# Density and mean nearest-neighbour distance of crystals of three elements

Take 20 crystals of three elements. Their density and mean nearest-neighbour distance, as listed below, were obtained from vdW-DF3-opt2 calculations in Quantum ESPRESSO 7.5. The mean atomic mass is not a calculated result. It follows directly from the formula.

<table>
<tr><th>crystal</th><th>structure</th><th>mean atomic mass (u)</th><th>density (g/cm³)</th><th>mean nearest-neighbour distance (Å)</th></tr>
<tr><td>Al2PN</td><td>P4/mmm</td><td>24.74</td><td>3.3</td><td>2.3129</td></tr>
<tr><td>LiNbO3</td><td>P4mm</td><td>29.57</td><td>3.9</td><td>1.9309</td></tr>
<tr><td>CaMoO4</td><td>I4_1/a</td><td>33.34</td><td>4.3</td><td>1.8950</td></tr>
<tr><td>NaNbO3</td><td>P4mm</td><td>32.78</td><td>4.3</td><td>2.0434</td></tr>
<tr><td>Ga4AsP3</td><td>P-43m</td><td>55.84</td><td>4.4</td><td>2.3856</td></tr>
<tr><td>KNbO3</td><td>cubic perovskite</td><td>36.00</td><td>4.7</td><td>2.1668</td></tr>
<tr><td>Sc2GeSe4</td><td>R3m</td><td>68.35</td><td>4.7</td><td>2.6301</td></tr>
<tr><td>Zn2SeS</td><td>P-4m2</td><td>60.45</td><td>4.7</td><td>2.3742</td></tr>
<tr><td>AlIn2As3</td><td>Imm2</td><td>80.23</td><td>5.0</td><td>2.5312</td></tr>
<tr><td>Zn4Se3S</td><td>P-43m</td><td>66.31</td><td>5.0</td><td>2.3929</td></tr>
<tr><td>LaSO</td><td>Cmce</td><td>62.32</td><td>5.4</td><td>2.2994</td></tr>
<tr><td>InAlN2</td><td>Pmn2_1</td><td>42.45</td><td>5.4</td><td>1.9587</td></tr>
<tr><td>ScAgO2</td><td>P6_3/mmc</td><td>46.21</td><td>5.6</td><td>2.0872</td></tr>
<tr><td>Ba4CaO5</td><td>I4/m</td><td>66.94</td><td>5.6</td><td>2.5670</td></tr>
<tr><td>GaWS4</td><td>C2/m</td><td>63.63</td><td>5.7</td><td>2.3446</td></tr>
<tr><td>La3MgO</td><td>Pm-3m</td><td>91.41</td><td>5.8</td><td>2.7548</td></tr>
<tr><td>Sn3Te2Se</td><td>P-3m1</td><td>115.05</td><td>6.3</td><td>3.1003</td></tr>
<tr><td>ZnNiSb</td><td>half-Heusler</td><td>81.94</td><td>7.9</td><td>2.5555</td></tr>
<tr><td>Pb3Te2Se</td><td>P-3m1</td><td>159.30</td><td>8.1</td><td>3.1714</td></tr>
<tr><td>CoPtO2</td><td>R-3m</td><td>71.50</td><td>11.5</td><td>1.9253</td></tr>
</table>

- In the table, Pb3Te2Se has the largest mean nearest-neighbour distance. That value is 3.1714 Å. At the other end sits CaMoO4, with 1.8950 Å.
- Put the mean nearest-neighbour distance next to the mean atomic mass. Where the mean nearest-neighbour distance is larger, the mean atomic mass is mostly higher as well.
- Not every pair follows this. For Al2PN, the mean nearest-neighbour distance is 2.3129 Å, above the 1.9253 Å of CoPtO2. But the mean atomic mass of Al2PN is 24.74 u, which is lower than the 71.50 u of CoPtO2.